**Elastic constant C13, density and elastic constant C12 of crystals of space group I-4m2 that contain silicon**

Take 8 crystals of space group I-4m2 that contain silicon. Their elastic constant C13, density and elastic constant C12, as listed below, were obtained from SevenNet-0 calculations in SevenNet 0.13.0. One column is different. The mean atomic mass comes from the formula, not from the calculations.

| crystal | C13 (GPa) | density (g/cm³) | mean atomic mass (u) | C12 (GPa) |
|---|---|---|---|---|
| Ti2SiGeO8 | 156.3 | 4.308 | 27.04 | 163 |
| Zr2SiGeO8 | 129.5 | 4.831 | 34.26 | 73 |
| Hf2SiGeO8 | 133.9 | 7.092 | 48.81 | 84 |
| ZrVNiSi2 | 145.8 | 5.769 | 51.41 | 174 |
| ZrSi4Ge5 | 68.1 | 4.080 | 56.67 | 54 |
| TaSi4Ge5 | 81.9 | 4.882 | 65.64 | 67 |
| HfVNiSi2 | 156.4 | 7.845 | 68.86 | 195 |
| HfNiPtSi2 | 192.0 | 10.877 | 97.69 | 199 |

Now compare the elastic constant C13 with the elastic constant C12. Crystals whose elastic constant C13 is higher mostly have a higher elastic constant C12 too. This is a tendency, not a strict rule. Compare Ti2SiGeO8 with ZrVNiSi2. The elastic constant C13 is 156.3 GPa for Ti2SiGeO8 and 145.8 GPa for ZrVNiSi2. The elastic constant C12 is 163 GPa for Ti2SiGeO8 and 174 GPa for ZrVNiSi2. So here the trend breaks, since the elastic constant C12 of Ti2SiGeO8 is lower. In the series Ti2SiGeO8 163 GPa, Zr2SiGeO8 73 GPa, Hf2SiGeO8 84 GPa, one element is swapped for the next one down its group. The elastic constant C12 does not change in a single direction. In the table, HfNiPtSi2 has the highest elastic constant C12. That value is 199 GPa. At the other end sits ZrSi4Ge5, with 54 GPa. One caveat: these calculations say nothing about whether each crystal can be made. Some are only known on paper.